Computed ionisation energy, electron affinity and minimum direct gap for films with (110) faces

Listed below are the ionisation energy, electron affinity and minimum direct gap of 12 films with (110) faces, as calculated with SCAN in VASP 6.6.1. The calculations were carried out on structures that had already been relaxed with PBE.

| crystal | crystal structure | film | ionisation energy (eV) | electron affinity (eV) | minimum direct gap (eV) |
|---|---|---|---|---|---|
| CsKF2(110) | P4/mmm | 11.7 Å | 5.581 | 0.366 | 5.22 |
| CsCl(110) | rock salt | 22.5 Å | 5.757 | 0.907 | 4.85 |
| RbNaICl(110) | P4mm | 6.5 Å | 6.190 | 1.468 | 4.73 |
| NaBr(110) | rock salt | 4.3 Å | 6.580 | 1.916 | 4.66 |
| LaOF(110) | half-Heusler | 10.2 Å | 4.920 | 0.670 | 4.42 |
| AlN(110) | zinc blende | 7.8 Å | 5.698 | 2.992 | 3.17 |
| KAg3Se2(110) | C2/m | 12.7 Å | 4.988 | 3.216 | 1.87 |
| InAs(110) | zinc blende | 4.4 Å | 5.287 | 3.609 | 1.75 |
| BP(110) | zinc blende | 11.3 Å | 5.821 | 5.280 | 1.39 |
| In2SbAs(110) | – | 9 Å, As at the surface | 4.875 | 4.231 | 0.64 |
| HgTe(110) | zinc blende | 9.4 Å | 5.059 | 4.480 | 0.58 |
| PbS(110) | rock salt | 10.6 Å | 4.549 | 4.335 | 0.25 |

An inverse relation between minimum direct gap and electron affinity is seen: the crystals with a larger minimum direct gap mostly show a smaller electron affinity. An exception to this tendency is provided by RbNaICl(110) and LaOF(110): RbNaICl(110) has the larger minimum direct gap of the two (4.73 eV against 4.42 eV), yet its electron affinity (1.468 eV) is larger than that of LaOF(110) (0.670 eV). The largest minimum direct gap in the table is found for CsKF2(110) (5.22 eV), and the smallest minimum direct gap for PbS(110) (0.25 eV).